Calculated values: net spin moment per atom, density of states near the Fermi level and degree of spin polarisation near the Fermi level of crystals of space group R-3m

Here are net spin moment per atom, density of states near the Fermi level and degree of spin polarisation near the Fermi level of 20 crystals of space group R-3m. Every number comes from an r2SCAN calculation in VASP. Structures were not relaxed at this level but taken from a PBEsol relaxation.

```
crystal     net moment per atom (μB)  DOS within 0.2 eV of the Fermi level (states/eV per atom)  degree of spin polarisation (%)
LaCeH4                           0.2                                                      0.428                               31
Ni3Ag2                           0.4                                                      0.833                               65
Ni3Au                            0.5                                                      0.938                               70
Al3Co2Ni2                        0.5                                                      0.771                               53
CoNi2Cu2                         0.6                                                      0.796                               64
FeAgO2                           0.6                                                      0.766                               18
Nb2FePt3                         0.7                                                      0.728                                6
CrWN2                            0.7                                                      0.383                               34
CoNi6Pd                          0.8                                                      0.970                               71
MnGa2Pt4Re                       0.8                                                      0.464                                3
Al2Co5                           1.1                                                      0.719                               56
DyZnPO                           1.2                                                      1.265                               96
MnNi2Pt                          1.3                                                      0.812                               57
Co2RhIr                          1.3                                                      1.086                               51
In2Fe3                           1.4                                                      0.781                               56
FeCoNi2                          1.5                                                      0.902                               71
MnRu3                            1.5                                                      1.048                               31
GdYSb2                           1.7                                                      0.117                               13
Fe2SeO                           1.8                                                      0.607                               53
Fe3Ni2                           2.0                                                      0.908                               70
```

Degree of spin polarisation near the Fermi level ranges from 3 % for MnGa2Pt4Re to 96 % for DyZnPO. As a rule, degree of spin polarisation near the Fermi level and density of states near the Fermi level go up together here: a higher degree of spin polarisation near the Fermi level mostly comes with a higher density of states near the Fermi level.

CoNi2Cu2 goes against this: its degree of spin polarisation near the Fermi level is higher than that of MnRu3 (64 % against 31 %), yet its density of states near the Fermi level is lower (0.796 states/eV per atom against 1.048 states/eV per atom). For the 3 entries that contain platinum, the average degree of spin polarisation near the Fermi level comes to 22 %, and for the remainder to 53 %.